This table lists the electron affinity and band gap of 6 sheets that contain selenium. All values were calculated with PW91 in GPAW 26.7.0. Before these calculations, the structures had been relaxed with rev-vdW-DF2.

```
crystal           form  electron affinity (eV)  band gap (eV)
GeSe          3 layers                    3.66          0.921
WMoTe3Se      2 layers                    3.59          0.923
MoSe2         4 layers                    4.13          0.950
PbSe          2 layers                    3.41          1.060
Ge2SeS    single layer                    3.36          1.296
WSe2      single layer                    3.40          1.637
```

Compare the electron affinity with the band gap. On the whole, a larger electron affinity comes with a smaller band gap. Take MoSe2 and GeSe. The electron affinity of MoSe2 is larger, 4.13 eV against 3.66 eV. But its band gap is larger, 0.950 eV against 0.921 eV. Compare PbSe with WSe2. The electron affinity is almost equal (3.41 eV and 3.40 eV). The band gap is not: 1.060 eV for PbSe, 1.637 eV for WSe2. Of all crystals here, WSe2 has the largest band gap: 1.637 eV. GeSe has the smallest band gap: 0.921 eV.